### Comparison of crystals of space group P-3 that contain oxygen by calculated formation energy, mean nearest-neighbour distance and density

Calculations with SevenNet-0 in SevenNet were carried out for 7 crystals of space group P-3 that contain oxygen. The resulting formation energy, mean nearest-neighbour distance and density are summarized in the table.

```
crystal      formation energy (eV/atom)  mean nearest-neighbour distance (Å)  density (g/cm³)
K2O                               -0.99                                2.646              2.3
CaLi2MgP2O8                       -2.64                                1.718              3.0
K2Sr2Si2O7                        -2.57                                1.910              3.0
SrLi2MgP2O8                       -2.67                                1.738              3.4
BaLi2MgP2O8                       -2.66                                1.756              3.7
Li2MgPbP2O8                       -2.35                                1.746              4.6
K2Si2Pb2O7                        -2.18                                1.924              4.9
```

In most cases, the mean nearest-neighbour distance is larger where the formation energy is higher. Counter to the trend, CaLi2MgP2O8 shows a mean nearest-neighbour distance of 1.718 Å, which is smaller than the 1.738 Å found for SrLi2MgP2O8, even though CaLi2MgP2O8 has the higher formation energy (-2.64 eV/atom against -2.67 eV/atom). The mean nearest-neighbour distance grows monotonically as one element is moved down its group: CaLi2MgP2O8 1.718 Å, SrLi2MgP2O8 1.738 Å, BaLi2MgP2O8 1.756 Å.